Calculated elastic constant C44, density and Debye temperature of crystals of space group P6_3mc

Here the calculated elastic constant C44, density and Debye temperature are shown for 12 crystals of space group P6_3mc. The values come from PBEsol calculations carried out in VASP 6.6.1.

```
crystal  C44 (GPa)  density (g/cm³)  elastic Debye temperature (K)
CaAuAs       28.30             7.96                          243.1
HgS          13.28             7.56                          164.5
HgZnTe2      15.36             6.94                          166.2
HgCdSe2      12.08             6.82                          158.9
CdHgS2       13.71             6.22                          186.9
CaAlBiO      27.08             5.47                          273.7
AlGaCO       60.83             4.90                          654.1
NaSnSb       13.61             4.70                          172.2
SiSn         32.13             4.53                          320.8
CaAlSbO      30.29             4.00                          343.0
CaAlAsO      41.39             3.57                          433.9
CaAlPO       47.33             2.74                          531.7
```

As a general tendency, the elastic constant C44 and the Debye temperature rise together: crystals whose elastic constant C44 is higher usually have a higher Debye temperature. This does not hold for CaAuAs and CaAlBiO. Although CaAuAs has the higher elastic constant C44 of the two (28.30 GPa against 27.08 GPa), its Debye temperature is lower, at 243.1 K against 273.7 K. Taken together, the 5 crystals in the table that contain aluminium have a mean elastic constant C44 of 41.38 GPa. For the other crystals, the mean is 18.35 GPa. Of the crystals in the table, AlGaCO has the highest elastic constant C44, at 60.83 GPa, and HgCdSe2 has the lowest, at 12.08 GPa. A steady fall in the elastic constant C44 is seen in the series CaAlPO 47.33 GPa, CaAlAsO 41.39 GPa, CaAlSbO 30.29 GPa, CaAlBiO 27.08 GPa, where one element is replaced by the next one down its group.